We consider here 12 crystals of three elements, whose product of resistivity and mean free path and density were computed with r2SCAN in the unnamed plane-wave code and are listed in the table that follows.

```
crystal   structure  resistivity × mean free path (×10⁻¹⁶ Ω m²)  density (g/cm³)
TiTaCu2     Heusler                                        10.6             10.2
WMoGe4       P4/mmm                                        47.7             10.5
TaAl3Cu2       P4mm                                        10.0              7.4
HfTiAl4       F-43m                                        70.2              5.6
TiWGe4       P4/mmm                                        14.9              9.4
AlAgSi       P4/nmm                                        19.9              5.1
HfWC           P3m1                                        57.1             14.8
Ta2RuW      Heusler                                        23.3             16.6
VWSi4          Cmmm                                        17.0              7.4
TiCu4Ag       F-43m                                        10.4              8.6
SrRhAs     P6_3/mmc                                         9.6              6.4
VMoN         I4_1md                                        16.4              8.0
```

- The density ranges from 5.1 g/cm³ for AlAgSi to 16.6 g/cm³ for Ta2RuW.
- Within this table, the density and the product of resistivity and mean free path show no clear relation to one another.
- For the other crystals the mean density is 7.3 g/cm³, while for the 5 that contain tungsten it is 11.7 g/cm³.